## Crystals of space group Pnnm: minimum direct gaps

The minimum direct gaps of 13 crystals of space group Pnnm were computed at the HSE06@PBE level with GPAW. The table below collects the results. Before these calculations, the structures had been relaxed with PBEsol. The mean atomic mass required no calculation. It was determined from the formula of each crystal.

```
crystal    mean atomic mass (u)  minimum direct gap (eV)
OsAs2                       113                    1.554
CaI2                         98                    4.622
InSe                         97                    1.658
RuAs2                        84                    1.341
InS                          73                    2.286
Ca3In2As4                    72                    0.825
CaBr2                        67                    5.966
RuP2                         54                    1.701
SrCl2                        53                    6.731
CaCl2                        37                    7.200
CaF2                         26                    9.099
AlHO2                        15                    7.981
AlH3                          8                    4.452
```

As a tendency, the minimum direct gap was smaller for crystals with a higher mean atomic mass. Against this tendency, the minimum direct gap of CaI2 (4.622 eV) was larger than that of Ca3In2As4 (0.825 eV), even though its mean atomic mass was higher (98 u against 72 u).

For CaF2 9.099 eV, CaCl2 7.200 eV, CaBr2 5.966 eV, CaI2 4.622 eV, in which one element moved down its group, the minimum direct gap went down at every step. The 3 crystals that contain arsenic had a mean minimum direct gap of 1.240 eV, the others one of 5.170 eV.